Here we give the change in volume per atom and distance to the site's neighbours of 11 point defects in crystals that contain oxygen. The values come from PBEsol calculations in VASP.

| crystal | crystal structure | defect | change in volume (%) | mean distance to neighbours (Å) |
|---|---|---|---|---|
| ZnPbO2 | P4/nmm | 12.5% Al, +2% biaxial strain in the (001) plane | 0.55 | 1.86 |
| MgMn2O4 | I4_1/a | 6.25% N | -1.00 | 1.91 |
| WO3 | P4/nmm | Te-doped, cell of 32 atoms | -0.81 | 1.91 |
| FeAgO2 | R-3m | 25% Mn | 0.58 | 1.92 |
| TiNbPb2O6 | P4/mmm | N-doped, cell of 30 atoms | 0.09 | 1.97 |
| NiWO4 | P2/c | Pt-doped, cell of 24 atoms | 1.92 | 2.05 |
| La2BiO2 | I4/mmm | 10% Lu | -1.91 | 2.19 |
| SiO2 | C2/c | Se-doped, cell of 24 atoms | 5.55 | 2.20 |
| Zr3HfO8 | I-42m | 8.33% Y | 0.91 | 2.24 |
| TiO | P-62m | 16.7% Pb | 16.31 | 2.49 |
| YBi2ClO4 | P4/mmm | I-doped, cell of 32 atoms | 2.94 | 3.61 |

In most cases, a crystal with a larger distance to the site's neighbours also has a larger change in volume per atom. This is a tendency, not a law. ZnPbO2 with 12.5% Al and La2BiO2 with 10% Lu are a counterexample. With 2.19 Å against 1.86 Å, La2BiO2 with 10% Lu has the larger distance to the site's neighbours. But its change in volume per atom is smaller: -1.91 %, against 0.55 % for ZnPbO2 with 12.5% Al. I-doped YBi2ClO4 has the largest distance to the site's neighbours in the table, 3.61 Å. ZnPbO2 with 12.5% Al has the smallest, 1.86 Å.